The table below lists 6 crystals of three elements with their elastic constant C13, elastic constant C33 and density. All of these values come from r2SCAN+D3(BJ) calculations run in the unnamed plane-wave code.

| crystal | C13 (GPa) | C33 (GPa) | density (g/cm³) |
|---|---|---|---|
| La2ReO5 (P4/n) | 89.59 | 164 | 7.76 |
| InAgS2 (I-42d) | 56.61 | 71 | 4.92 |
| Al3AsP2 (P3m1) | 44.68 | 174 | 2.87 |
| WMoSe4 (P-6m2) | 11.17 | 53 | 8.05 |
| W4TeS7 (P3m1) | 10.15 | 55 | 8.02 |
| CSO (R3m) | 0.81 | 31 | 1.60 |

In this table there is no clear connection between the density and the elastic constant C13. The density is highest for WMoSe4 (8.05 g/cm³) and lowest for CSO (1.60 g/cm³).